## Computed defect formation energy, maximum shift of a host atom and outward shift of the neighbours of point defects in crystals that contain cerium

Here we turn to 9 point defects in crystals that contain cerium. Their defect formation energy, maximum shift of a host atom and outward shift of the neighbours, as listed in the table, come from calculations with MACE-MPA-0 performed in MACE 0.3.16.

| crystal | crystal structure | defect | defect formation energy (eV) | max. shift of a host atom (Å) | mean outward shift of neighbours (Å) |
|---|---|---|---|---|---|
| LaCe2O3 | P-3m1 | O vacancy (next to 6 Ce), cell of 23 atoms | 6.9 | 0.028 | 0.027 |
| CeCo2Si2 | I4/mmm | Si vacancy, cell of 24 atoms | 3.3 | 0.094 | 0.025 |
| LaCeSb2Te2 | P4mm | Te vacancy (next to 4 Ce and 1 La), cell of 23 atoms | 2.8 | 0.108 | 0.105 |
| CeAs | rock salt | Ce vacancy, cell of 31 atoms | 1.1 | 0.068 | 0.068 |
| CeRhAs | Pnma | As-on-Rh antisite, cell of 24 atoms | 1.1 | 0.260 | 0.099 |
| CeAl2 | cubic Laves | Ce-on-Al antisite, cell of 24 atoms | 0.9 | 0.143 | 0.129 |
| CeNiAs | P6_3/mmc | Ni vacancy, cell of 23 atoms | 0.7 | 0.052 | -0.052 |
| LaCeH4 | R-3m | Ce-on-La antisite, cell of 24 atoms | 0.4 | 0.041 | -0.040 |
| Ce2ZrS6 | P-3m1 | Ce-on-Zr antisite, cell of 36 atoms | -1.2 | 0.112 | 0.104 |

Of the crystals listed, the O vacancy in LaCe2O3 has the highest defect formation energy, at 6.9 eV, and the Ce-on-Zr antisite in Ce2ZrS6 the lowest, at -1.2 eV. No clear relation between maximum shift of a host atom and defect formation energy emerges from this table. Of the crystals listed, 3 contain lanthanum. Their mean defect formation energy is 3.4 eV, against 1.0 eV for the remainder.

The defects are neutral, and their energies refer to atoms exchanged with the pure elements.